Calculated density and lattice parameter a of crystals of space group P4/nmm that contain copper

Using LAMMPS 22 Jul 2025 at the EAM level, we obtained the density and lattice parameter a of 10 crystals of space group P4/nmm that contain copper, as listed below. Mean atomic masses were taken from the formulas and are not results of the calculations.

| crystal | density (g/cm³) | a (Å) | mean atomic mass (u) |
|---|---|---|---|
| AlCu | 5.431 | 3.229 | 45.3 |
| Ti2NiCu | 6.226 | 3.059 | 54.5 |
| Ti2CoCu | 6.236 | 3.048 | 54.6 |
| TiCu | 6.231 | 3.104 | 55.7 |
| NiCu | 8.844 | 2.520 | 61.1 |
| CoCu | 8.831 | 2.526 | 61.2 |
| ZrCu | 7.787 | 3.258 | 77.4 |
| Cu2Ag3 | 9.788 | 2.877 | 90.1 |
| TiTaCu | 10.015 | 3.203 | 97.5 |
| TiCuW | 10.643 | 3.135 | 98.4 |

Comparing the lattice parameter a with the density across the table reveals no clear trend. Among the crystals listed, the largest lattice parameter a is found for ZrCu, at 3.258 Å, while NiCu has the smallest, at 2.520 Å.